Point defects in crystals that contain scandium and their gap between filled and empty levels and maximum atomic spin moment

This table contains 11 point defects in crystals that contain scandium. Their gap between filled and empty levels and maximum atomic spin moment were computed with r2SCAN in the unnamed code.

| crystal | crystal structure | defect | gap between filled and empty levels (eV) | max. spin moment of an atom (μB) |
|---|---|---|---|---|
| ScVO4 | I4_1/a | Cd-doped, cell of 24 atoms | 1.52 | 0.7 |
| ScInCdO4 | R3m | Cd vacancy, cell of 48 atoms | 0.11 | 0.5 |
| Sc3GaO6 | R-3 | Sc vacancy (site 1 of 2), cell of 39 atoms | 0.00 | 0.3 |
| KMgScN2 | P-4m2 | Mg vacancy, cell of 39 atoms | 0.00 | 0.3 |
| CuScO2 | P6_3/mmc | middle pair of P dopants, cell of 32 atoms | 0.00 | 0.3 |
| Sc2Ge2O7 | C2/m | Bi-doped, cell of 33 atoms | 0.89 | 0.2 |
| ScTaO4 | P2/c | 12.5% Hf | 0.00 | 0.2 |
| YSc3AlN5 | Cm | N interstitial, cell of 51 atoms | 0.22 | 0.1 |
| ScAlIn2O6 | R3 | Zn-doped, cell of 40 atoms | 0.00 | 0.1 |
| ScAl2GaN4 | Pm | N vacancy (next to 1 Al, 2 Ga and 1 Sc), cell of 31 atoms | 0.42 | 0.1 |
| Sc2GaIn2N5 | Cm | N vacancy (site 2 of 5), cell of 29 atoms | 0.19 | 0.1 |

No consistent connection is found here between gap between filled and empty levels and maximum atomic spin moment.